**Calculated product of resistivity and mean free path, basal-plane Drude plasma energy, volume per atom and density for crystals of space group P4/mmm**

We run PW91 calculations in VASP on 6 crystals of space group P4/mmm and collect their product of resistivity and mean free path, basal-plane Drude plasma energy, volume per atom and density in the table below.

| crystal | resistivity × mean free path (×10⁻¹⁶ Ω m²) | basal-plane Drude plasma energy (eV) | volume per atom (Å³) | density (g/cm³) |
|---|---|---|---|---|
| TiAl2Rh | 10.333 | 5.02 | 15.0 | 5.67 |
| LiMg | 9.868 | 6.96 | 20.2 | 1.28 |
| HfTaC2 | 9.887 | 6.31 | 11.8 | 13.43 |
| AuPd | 9.752 | 6.41 | 16.6 | 15.13 |
| TaAl2Rh | 11.266 | 5.60 | 15.4 | 9.08 |
| PtIr | 4.055 | 8.09 | 15.2 | 21.16 |

Of all these crystals, TiAl2Rh shows the lowest basal-plane Drude plasma energy at 5.02 eV, while PtIr reaches 8.09 eV, the highest basal-plane Drude plasma energy here. Product of resistivity and mean free path and basal-plane Drude plasma energy tend to pull in opposite directions here: a larger product of resistivity and mean free path usually comes with a lower basal-plane Drude plasma energy. Take LiMg and AuPd. The product of resistivity and mean free path of LiMg is larger, 9.868 ×10⁻¹⁶ Ω m² against 9.752 ×10⁻¹⁶ Ω m², but its basal-plane Drude plasma energy, 6.96 eV, is higher than that of AuPd, 6.41 eV.